The values in the table are computed ones: the formation energy, mean nearest-neighbour distance, band gap and density of 18 crystals that contain chlorine, from PBEsol runs in VASP.

| crystal | structure | formation energy (eV/atom) | mean nearest-neighbour distance (Å) | band gap (eV) | density (g/cm³) |
|---|---|---|---|---|---|
| SrCl2 | I4_1/amd | -2.4823 | 2.866 | 5.5 | 2.406 |
| Li4ICl3 | Pm-3m | -1.6829 | 2.670 | 5.3 | 2.848 |
| Ca2Cl3F | Pmn2_1 | -2.7723 | 2.534 | 4.7 | 2.750 |
| Al2ClF5 | I4/mmm | -3.1174 | 1.876 | 4.6 | 2.849 |
| Na4ICl3 | Pm-3m | -1.6768 | 2.928 | 4.4 | 2.689 |
| K3Br2Cl | P3m1 | -1.8597 | 3.216 | 4.3 | 2.570 |
| ZnCl2 | Pna2_1 | -1.1643 | 2.264 | 4.0 | 2.975 |
| LuCl3 | P6_3/m | -2.2308 | 2.640 | 3.8 | 4.926 |
| Li2CuCl3 | P-3m1 | -1.3289 | 2.517 | 2.3 | 3.159 |
| CsPbCl3 | I4/mcm | -1.5555 | 2.971 | 2.1 | 4.314 |
| Li4NCl | R-3m | -0.9247 | 2.068 | 1.7 | 1.735 |
| Cs2SnPbBr2Cl4 | I4/mmm | -1.4670 | 3.020 | 0.8 | 4.111 |
| Cs2AgAuBr3Cl3 | Fmm2 | -1.1014 | 2.659 | 0.4 | 4.964 |
| CaH2CS3Cl | C2/m | -0.6651 | 1.755 | 0.4 | 2.045 |
| CsGeBrCl2 | P4/mmm | -1.3402 | 2.852 | 0.3 | 3.955 |
| Cu2NCl | P-6m2 | 0.4746 | 2.006 | 0.0 | 4.747 |
| BaTiPCl | R3m | -1.1775 | 2.677 | 0.0 | 4.562 |
| La6In8ICl | I4/m | -0.8734 | 2.972 | 0.0 | 7.173 |

We looked for a trend between the mean nearest-neighbour distance and the formation energy here and found none worth stating. For Ca2Cl3F the mean nearest-neighbour distance is 2.534 Å, for Li2CuCl3 it is 2.517 Å, almost the same. Their formation energy, on the other hand, is -2.7723 eV/atom and -1.3289 eV/atom. Whether a given crystal can be made is outside what these calculations reveal, and a few of those listed exist only on paper.